Crystals of four elements: formation energy, mean nearest-neighbour distance and density

This table holds calculated formation energy, mean nearest-neighbour distance and density for 14 crystals of four elements. The method is PBEsol, and the program is VASP.

```
crystal     structure  formation energy (eV/atom)  mean nearest-neighbour distance (Å)  density (g/cm³)
NiCu4Ag2Pt     P4/mmm                       0.043                                 2.55            11.57
Hf6GeSnC6         R3m                      -0.072                                 2.17             9.45
TiNb2Co8Mo       P3m1                      -0.183                                 2.44             9.30
LaNbPb2O6      P4/mmm                      -1.963                                 2.24             7.75
Ti2Nb2CN3        Pmmm                      -1.416                                 2.15             6.89
K2TaBiO6         Amm2                      -1.947                                 2.16             6.83
Sc2AlIn3N6       Pmm2                      -0.752                                 2.20             6.58
TaNbV2O8         Imm2                      -2.656                                 1.96             6.44
Y6Tl2SiC        Fm-3m                      -0.422                                 2.67             6.23
Ga4InBN6         P3m1                      -0.383                                 1.86             6.08
Y2AlGa3N6          P1                      -1.081                                 1.97             5.34
Sr6BiAsN2       Fm-3m                      -0.938                                 2.77             5.19
WSiC2O8            Pm                      -1.228                                 1.48             4.63
AlGaInP3         I4mm                      -0.129                                 2.43             4.45
```

Sorting by density leaves the mean nearest-neighbour distance without a clear pattern. Of all entries, NiCu4Ag2Pt has the highest density (11.57 g/cm³) and AlGaInP3 the lowest (4.45 g/cm³).